# Crystals that contain antimony: densities of states near the Fermi level

We calculated densities of states near the Fermi level for 13 crystals that contain antimony with LDA, using GPAW 26.7.0, and put the results in the table below. For the structures, we started from ones relaxed with r2SCAN. The mean atomic mass follows directly from the chemical formula, so no calculation was needed for it.

```json
[
  {"crystal": "GaInSb2", "structure": "C222", "mean atomic mass (u)": 107.0, "DOS within 0.2 eV of the Fermi level (states/eV per atom)": 0.40},
  {"crystal": "In2SbN", "structure": "R3m", "mean atomic mass (u)": 91.4, "DOS within 0.2 eV of the Fermi level (states/eV per atom)": 0.33},
  {"crystal": "BSb", "structure": "R-3m", "mean atomic mass (u)": 66.3, "DOS within 0.2 eV of the Fermi level (states/eV per atom)": 0.07},
  {"crystal": "PtSb", "structure": "zinc blende", "mean atomic mass (u)": 158.4, "DOS within 0.2 eV of the Fermi level (states/eV per atom)": 0.70},
  {"crystal": "GaBSbAs", "structure": "Pmm2", "mean atomic mass (u)": 69.3, "DOS within 0.2 eV of the Fermi level (states/eV per atom)": 0.05},
  {"crystal": "PtSb", "structure": "NiAs type", "mean atomic mass (u)": 158.4, "DOS within 0.2 eV of the Fermi level (states/eV per atom)": 0.48},
  {"crystal": "InAuSb2", "structure": "P3m1", "mean atomic mass (u)": 138.8, "DOS within 0.2 eV of the Fermi level (states/eV per atom)": 0.55},
  {"crystal": "GaB2Sb3", "structure": "P3m1", "mean atomic mass (u)": 76.1, "DOS within 0.2 eV of the Fermi level (states/eV per atom)": 0.09},
  {"crystal": "V3BiSb", "structure": "R-3m", "mean atomic mass (u)": 96.7, "DOS within 0.2 eV of the Fermi level (states/eV per atom)": 1.07},
  {"crystal": "In2AuSn2Sb", "structure": "R3m", "mean atomic mass (u)": 131.0, "DOS within 0.2 eV of the Fermi level (states/eV per atom)": 0.42},
  {"crystal": "GaSb", "structure": "I-4m2", "mean atomic mass (u)": 95.7, "DOS within 0.2 eV of the Fermi level (states/eV per atom)": 0.39},
  {"crystal": "AlBSb2", "structure": "R3m", "mean atomic mass (u)": 70.3, "DOS within 0.2 eV of the Fermi level (states/eV per atom)": 0.04},
  {"crystal": "Ni6Sn2BiSb", "structure": "Pmm2", "mean atomic mass (u)": 92.0, "DOS within 0.2 eV of the Fermi level (states/eV per atom)": 0.54}
]
```

There's a general trend here: the higher the density of states near the Fermi level, the higher the mean atomic mass, more or less. It doesn't hold for V3BiSb compared with PtSb (NiAs type). Its density of states near the Fermi level is higher (1.07 states/eV per atom against 0.48 states/eV per atom), yet its mean atomic mass, at 96.7 u, is lower than that of PtSb (NiAs type), at 158.4 u.

Of the crystals listed, 4 contain boron. Their density of states near the Fermi level averages 0.06 states/eV per atom, against 0.54 states/eV per atom for the remaining ones. Of all the crystals listed, V3BiSb comes out with the highest density of states near the Fermi level, 1.07 states/eV per atom, while AlBSb2 has the lowest, 0.04 states/eV per atom.